Density and mean nearest-neighbour distance of crystals of two elements

For 16 crystals of two elements, density and mean nearest-neighbour distance were calculated with PET-MAD-S 1.6 using UPET. The results are tabulated below.

```
crystal  structure  density (g/cm³)  mean nearest-neighbour distance (Å)
Mg5In        P-62m             2.91                                3.156
SiC           Pmm2             3.15                                1.835
TiAl     CsCl type             3.91                                2.743
AlGa          Aem2             4.13                                2.518
InBr          Cmcm             4.98                                3.002
Ba2Sb       I4/mmm             5.13                                3.534
ZrC         P6_3mc             5.23                                2.189
In2Se3        P6_1             5.23                                2.589
BaIn4       I4/mmm             6.59                                3.074
CuSn2         Cmmm             7.43                                2.726
MoC           P3m1             7.52                                2.046
RhSb3         Im-3             7.73                                2.629
Ta2O5         C2/c             8.78                                1.891
WB4           Immm             8.92                                1.886
Ni2Cu3        C2/m             9.35                                2.459
LaPt          Cmcm            11.05                                3.034
```

The highest density is found for LaPt and the lowest density for Mg5In, at 11.05 g/cm³ and 2.91 g/cm³. The mean nearest-neighbour distance and the density show no clear relation in this table.